**Table: density and volume per atom of crystals that contain nickel**

For 10 crystals that contain nickel, the density and volume per atom were calculated with PBE in VASP. The results are given below.

| crystal | structure | density (g/cm³) | volume per atom (Å³) |
|---|---|---|---|
| NiRuSi4 | C2/m | 5.369 | 14.027 |
| Ni3Sn2Sb2 | C2/m | 8.351 | 18.663 |
| NiPd3Si8 | Pmmm | 5.332 | 15.640 |
| Ni2Si3 | P-3m1 | 5.199 | 12.881 |
| Ni5CuSe6 | R-3 | 7.282 | 15.788 |
| CoNiGe4 | P4/nmm | 7.285 | 15.505 |
| Al6Co2NiIr3 | P-3m1 | 9.799 | 12.922 |
| Mn2Co3Ni3 | P-4m2 | 8.665 | 11.085 |
| Al2NiPd | P2_1/m | 6.671 | 13.634 |
| NiRuGe2 | P2_1 | 9.162 | 13.820 |

Ni3Sn2Sb2 shows the largest volume per atom in the table (18.663 Å³). The smallest volume per atom belongs to Mn2Co3Ni3 (11.085 Å³). In this set, the volume per atom does not follow the density in any clear way. To obtain the density in g/cm³, the mean atomic mass in u is divided by the volume per atom in Å³ and the quotient is multiplied by 1.6605. Compared with measurement, PBE usually gives slightly larger volumes and correspondingly slightly lower densities.